### Table of maximum atomic spin moment and gap between filled and empty levels: point defects in crystals that contain fluorine

This table holds calculated maximum atomic spin moment and gap between filled and empty levels for 6 point defects in crystals that contain fluorine. The method was PBE+D3(BJ), and the program was VASP 6.6.1.

| crystal | crystal structure | defect | max. spin moment of an atom (μB) | gap between filled and empty levels (eV) |
|---|---|---|---|---|
| BiSbN2F2 | C2/c | Sb vacancy, cell of 23 atoms | 0.63 | 0.043 |
| Mg3Cl5F | P3m1 | Cl interstitial, cell of 37 atoms | 0.41 | 0.841 |
| SbOF | Pnma | Sb vacancy, cell of 23 atoms | 0.26 | 0.449 |
| TiSnF8 | Cmmm | Bi-doped, cell of 40 atoms | 0.26 | 0.558 |
| BiF5 | I4/m | F vacancy (1-fold site), cell of 23 atoms | 0.25 | 0.350 |
| AsPN2F4 | Cm | O-doped, cell of 24 atoms | 0.24 | 0.666 |

The table shows no clear tendency connecting gap between filled and empty levels with maximum atomic spin moment. Of all entries, the Cl interstitial in Mg3Cl5F has the largest gap between filled and empty levels (0.841 eV) and the Sb vacancy in BiSbN2F2 the smallest (0.043 eV).